**Calculated Young's modulus, Debye temperature, minimum optical phonon frequency and longitudinal speed of sound for crystals of space group Pm that contain arsenic**

We consider 11 crystals of space group Pm that contain arsenic. Their Young's modulus, Debye temperature, minimum optical phonon frequency and longitudinal speed of sound were computed in UPET at the PET-OMAD-S level and are listed below.

| crystal | Young's modulus (GPa) | elastic Debye temperature (K) | min. optical phonon at Γ (cm⁻¹) | longitudinal speed of sound (km/s) |
|---|---|---|---|---|
| Al2Ga2SbAs3 | 87.18 | 312.37 | 60 | 4.8 |
| Al8As7P | 94.07 | 378.48 | 56 | 5.8 |
| Al3SbAs3P | 69.45 | 298.32 | 56 | 4.6 |
| RbLaAl2As2 | 36.72 | 206.54 | 53 | 3.5 |
| Ga5InAs4N2 | 110.75 | 341.51 | 50 | 5.0 |
| AlSb3As3P | 64.27 | 241.73 | 48 | 3.8 |
| Al3InAs4 | 82.83 | 316.06 | 44 | 5.0 |
| In4As3P | 66.60 | 240.03 | 40 | 4.1 |
| In8As7P | 68.52 | 240.79 | 36 | 4.1 |
| Ga2InBAs4 | 98.02 | 317.49 | 35 | 4.7 |
| Ag6AsPS8 | 41.31 | 211.84 | 28 | 3.8 |

- At the top of the range lies Ga5InAs4N2, with a Young's modulus of 110.75 GPa. At the bottom lies RbLaAl2As2, with 36.72 GPa.
- Crystals with a higher Young's modulus tend to have a higher Debye temperature as well. The rule is not strict.
- Compare Al2Ga2SbAs3 and Al3InAs4. The Young's modulus of Al2Ga2SbAs3 is higher, at 87.18 GPa against 82.83 GPa. Yet its Debye temperature is lower: 312.37 K against 316.06 K.
- The 3 crystals that contain gallium have a mean Young's modulus of 98.65 GPa. For the others, the mean is 65.47 GPa.